**Crystals that contain selenium: minimum direct gaps**

In this exercise we look at 13 crystals that contain selenium. Their minimum direct gaps were calculated with PBE+D3, using GPAW, and are listed in the table. Structures were not relaxed with the method used here but earlier, with r2SCAN+D3(BJ). The mean atomic mass follows from the chemical formula alone and did not need any calculation.

| crystal | structure | minimum direct gap (eV) | mean atomic mass (u) |
|---|---|---|---|
| Ga4TeSe3 | Cm | 0.727 | 80 |
| Ga2SeS | P6_3mc | 1.304 | 63 |
| BiSbTe2Se | P2_1/m | 0.199 | 133 |
| In8Te3Se3S2 | Pm | 0.323 | 100 |
| Al6Te2Se3S | Cm | 1.278 | 57 |
| Ga8Te3Se3S2 | Pm | 0.703 | 78 |
| GaIn3Se3S | Pm | 0.557 | 85 |
| Ga7InSe8 | P3m1 | 0.819 | 77 |
| GaInSeS | R3m | 0.878 | 74 |
| As2Se3 | P2_1/c | 1.515 | 77 |
| Ga6Te2Se3S | Cm | 0.834 | 79 |
| Al8Te3Se3S2 | Pm | 0.959 | 56 |
| In6Te2Se3S | Cm | 0.456 | 101 |

Of all the crystals listed, As2Se3 has the largest minimum direct gap (1.515 eV) and BiSbTe2Se the smallest (0.199 eV). A larger minimum direct gap mostly goes with a lower mean atomic mass in this table. Compare As2Se3 with Al8Te3Se3S2. The minimum direct gap of As2Se3 is larger (1.515 eV against 0.959 eV), while its mean atomic mass is higher (77 u against 56 u). For Al6Te2Se3S 1.278 eV, Ga6Te2Se3S 0.834 eV, In6Te2Se3S 0.456 eV, where a single element moves down its group, the minimum direct gap falls every time. Keep in mind that some of these crystals exist only on paper. Whether each of them can be made is not something these calculations tell us.